Calculations with PET-OMat-S in UPET give the elastic constant C33, transverse speed of sound and elastic constant C44 listed below for 8 crystals of space group R3m.

| crystal | C33 (GPa) | transverse speed of sound (km/s) | C44 (GPa) |
|---|---|---|---|
| MgMnTe2 | 57 | 1.7 | 9.95 |
| V4SeS7 | 90 | 2.5 | 30.06 |
| Ga5SbAs3P | 123 | 2.7 | 33.25 |
| Al5As4P | 142 | 3.5 | 36.32 |
| AlBSb2 | 150 | 2.8 | 35.39 |
| V2MnCoSb2 | 187 | 2.8 | 71.32 |
| LuFeNiO4 | 207 | 2.8 | 67.21 |
| Al4PN3 | 331 | 5.1 | 69.14 |

The highest transverse speed of sound in the table belongs to Al4PN3, at 5.1 km/s, and the lowest to MgMnTe2, at 1.7 km/s. The elastic constant C33 broadly follows the transverse speed of sound: where the transverse speed of sound is higher, the elastic constant C33 is mostly higher too. An exception is found in Al5As4P and V2MnCoSb2: although the transverse speed of sound of Al5As4P is higher (3.5 km/s against 2.8 km/s), its elastic constant C33 is lower than that of V2MnCoSb2 (142 GPa against 187 GPa).